### Crystals of space group Fm-3m that contain niobium: volume per atom and formation energy

The numbers below are calculated, not measured. They give volume per atom and formation energy for 7 crystals of space group Fm-3m that contain niobium, from MACE-MPA-0 runs in MACE. The mean atomic mass only depends on the formula. It isn't one of the calculated values.

```
crystal     volume per atom (Å³)  formation energy (eV/atom)  mean atomic mass (u)
Ti3Nb                     17.253                      0.0552                  59.1
NbAu3                     17.965                     -0.0016                 171.0
Ba2ScNbSe6                28.126                     -1.4123                  88.6
ScNbPb2O6                 13.916                     -2.3857                  64.8
Na2TaNbO6                 12.753                     -2.6786                  41.6
Sr2NbInO6                 14.222                     -2.6862                  47.9
BaCaNb2O6                 13.729                     -2.8456                  45.9
```

The largest volume per atom in the table belongs to Ba2ScNbSe6 (28.126 Å³). The smallest belongs to Na2TaNbO6 (12.753 Å³). Volume per atom and mean atomic mass tend to go together. Where the volume per atom is larger, the mean atomic mass is usually higher too. ScNbPb2O6 and Ti3Nb are a counterexample. With 17.253 Å³ against 13.916 Å³, Ti3Nb has the larger volume per atom. But its mean atomic mass is lower: 59.1 u, against 64.8 u for ScNbPb2O6. Of these crystals, 4 contain oxygen. Their mean volume per atom is 13.655 Å³, against 21.115 Å³ for the rest.